### Mean nearest-neighbour distance and density across crystals of space group Pmm2 that contain sulfur

These are calculated values, not measured ones: mean nearest-neighbour distance and density for 8 crystals of space group Pmm2 that contain sulfur, computed with rev-vdW-DF2 using VASP. The mean atomic mass column needs no calculation, since it is fixed by the formula.

| crystal | mean nearest-neighbour distance (Å) | density (g/cm³) | mean atomic mass (u) |
|---|---|---|---|
| Cd4Se3S | 2.7401 | 6.1 | 89.8 |
| Ge4Se3S | 2.4934 | 5.2 | 69.9 |
| TaReMo2S8 | 2.4118 | 6.3 | 68.0 |
| NbReMo2S8 | 2.4101 | 5.7 | 60.6 |
| ReWMo2S8 | 2.4034 | 6.4 | 68.2 |
| Cr4S3Br4O | 2.3466 | 4.2 | 53.3 |
| CrWSn2S8 | 2.3057 | 5.0 | 60.8 |
| Cr2SCl2O | 2.2270 | 3.4 | 37.2 |

There is a tendency for the mean atomic mass to be higher where the mean nearest-neighbour distance is larger. TaReMo2S8 has a larger mean nearest-neighbour distance than ReWMo2S8 (2.4118 Å vs. 2.4034 Å), yet the mean atomic mass of TaReMo2S8 is lower: 68.0 u vs. 68.2 u. The extremes of the mean nearest-neighbour distance are Cd4Se3S at 2.7401 Å and Cr2SCl2O at 2.2270 Å.